Computed formation energies for crystals of space group C2/m that contain oxygen

The following table presents calculated values of the formation energies for 15 crystals of space group C2/m that contain oxygen. The calculations were performed in MACE 0.3.16 with MACE-MPA-0. The mean atomic mass listed in the table is not a result of the calculations but follows directly from the chemical formula.

```json
[
  {"crystal": "Cs2CuAgO2", "formation energy (eV/atom)": -0.96, "mean atomic mass (u)": 78},
  {"crystal": "HfO2", "formation energy (eV/atom)": -3.69, "mean atomic mass (u)": 70},
  {"crystal": "Ba2BiSbO6", "formation energy (eV/atom)": -2.20, "mean atomic mass (u)": 70},
  {"crystal": "Hf4SnO10", "formation energy (eV/atom)": -3.24, "mean atomic mass (u)": 66},
  {"crystal": "ZrHf4O10", "formation energy (eV/atom)": -3.62, "mean atomic mass (u)": 64},
  {"crystal": "LaTaO4", "formation energy (eV/atom)": -3.34, "mean atomic mass (u)": 64},
  {"crystal": "Ba4NbInO8", "formation energy (eV/atom)": -2.70, "mean atomic mass (u)": 63},
  {"crystal": "HfSnO4", "formation energy (eV/atom)": -2.71, "mean atomic mass (u)": 60},
  {"crystal": "TlCu7O4", "formation energy (eV/atom)": -0.51, "mean atomic mass (u)": 59},
  {"crystal": "Sr4ScNbO8", "formation energy (eV/atom)": -3.11, "mean atomic mass (u)": 44},
  {"crystal": "KTi2BiO6", "formation energy (eV/atom)": -2.56, "mean atomic mass (u)": 44},
  {"crystal": "Y2Ge2O7", "formation energy (eV/atom)": -2.77, "mean atomic mass (u)": 40},
  {"crystal": "MgSnO3", "formation energy (eV/atom)": -2.19, "mean atomic mass (u)": 38},
  {"crystal": "Zr3Ti2O10", "formation energy (eV/atom)": -3.24, "mean atomic mass (u)": 35},
  {"crystal": "NaLiCO3", "formation energy (eV/atom)": -1.87, "mean atomic mass (u)": 15}
]
```

No clear connection between the mean atomic mass and the formation energy can be discerned in these data. Of the crystals in the table, TlCu7O4 has the highest formation energy (−0.51 eV/atom) and HfO2 the lowest (−3.69 eV/atom).